Table of refractive index, birefringence and band gap for crystals that contain oxygen

Calculated refractive index, birefringence and band gap for 6 crystals that contain oxygen. Method PBEsol, program VASP.

| crystal | structure | long-wavelength refractive index | birefringence, extraordinary less ordinary index | band gap (eV) |
|---|---|---|---|---|
| TaPO5 | P4/nmm | 2.0 | 0.079 | 3.706 |
| GeO2 | R32 | 1.6 | 0.042 | 3.336 |
| MgSnO3 | R32 | 2.0 | 0.014 | 2.274 |
| Mg4SeO3 | Pm-3m | 2.0 | 0.000 | 3.116 |
| BaSrHfTiO6 | F-43m | 2.3 | 0.000 | 2.435 |
| HfPbO3 | P4mm | 2.5 | −0.075 | 2.189 |

Of all entries, TaPO5 has the largest band gap and HfPbO3 the smallest (3.706 eV and 2.189 eV). In most rows a larger band gap goes with a higher birefringence. Mg4SeO3 and MgSnO3 go against the trend. Band gap: 3.116 eV and 2.274 eV. Birefringence: 0.000 and 0.014, so the birefringence of Mg4SeO3 is lower.